Below are the volume per atom and transverse speed of sound of 12 crystals of space group Cm. None of these values is measured: each was calculated with MACE-MPA-0, using MACE.

| crystal | volume per atom (Å³) | transverse speed of sound (km/s) |
|---|---|---|
| KTlAg6Se4 | 25.1 | 1.117 |
| GePb3C2 | 22.7 | 1.357 |
| Al2GaInSe6 | 26.6 | 1.715 |
| Zn4Cd3CuO8 | 13.9 | 2.109 |
| La4S5O | 25.8 | 2.130 |
| Al3Sb3As4P2 | 24.5 | 2.152 |
| HfTi2WO8 | 13.6 | 2.658 |
| TaVCN | 10.2 | 3.212 |
| Al8As7P | 23.0 | 3.227 |
| Mg2ZrHf2TiO10 | 13.2 | 3.296 |
| Sc2SiSnO7 | 13.3 | 3.394 |
| Sc3AlIn3N7 | 11.7 | 4.186 |

The volume per atom ranges from 10.2 Å³ for TaVCN to 26.6 Å³ for Al2GaInSe6. Crystals with a larger volume per atom tend to have a lower transverse speed of sound, although the trend is not perfect. The trend does not hold everywhere. Compare La4S5O and GePb3C2, with a volume per atom of 25.8 Å³ and 22.7 Å³ respectively. Although La4S5O has the larger volume per atom, its transverse speed of sound of 2.130 km/s is higher than the 1.357 km/s found for GePb3C2. GePb3C2 and Al8As7P have nearly the same volume per atom (22.7 Å³ and 23.0 Å³), but clearly different values of transverse speed of sound: 1.357 km/s and 3.227 km/s.